## Table of Young's modulus and bulk modulus for crystals of space group P1

All entries in the table come from PET-OMat-S calculations in UPET 0.3.1 and give the Young's modulus and bulk modulus of 11 crystals of space group P1.

\begin{tabular}{lrr}
\hline
crystal & Young's modulus (GPa) & bulk modulus (GPa) \\
\hline
AlGa4InAs3P3 & 96.4 & 64.45 \\
Si3GeSnC & 147.3 & 89.98 \\
AuPtGe7Sn & 62.0 & 67.35 \\
Ga4In2As3P3 & 90.4 & 61.04 \\
Fe4SbAs3S4 & 246.8 & 152.33 \\
MgW2P2O10 & 113.0 & 81.45 \\
TaNbP2 & 282.3 & 197.66 \\
SiGe10Pb & 77.5 & 46.31 \\
TlAgTeS & 34.3 & 37.19 \\
AlIn4SbAs4 & 66.6 & 48.38 \\
AlGa10InSb8As4 & 72.8 & 47.12 \\
\hline
\end{tabular}

Of all entries, TaNbP2 has the highest Young's modulus, at 282.3 GPa, and TlAgTeS the lowest Young's modulus, at 34.3 GPa. Across the table, a higher bulk modulus and a higher Young's modulus generally occur together. Exceptions exist. One is AuPtGe7Sn, whose bulk modulus of 67.35 GPa is higher than the 46.31 GPa of SiGe10Pb, while its Young's modulus of 62.0 GPa is lower than the 77.5 GPa of SiGe10Pb.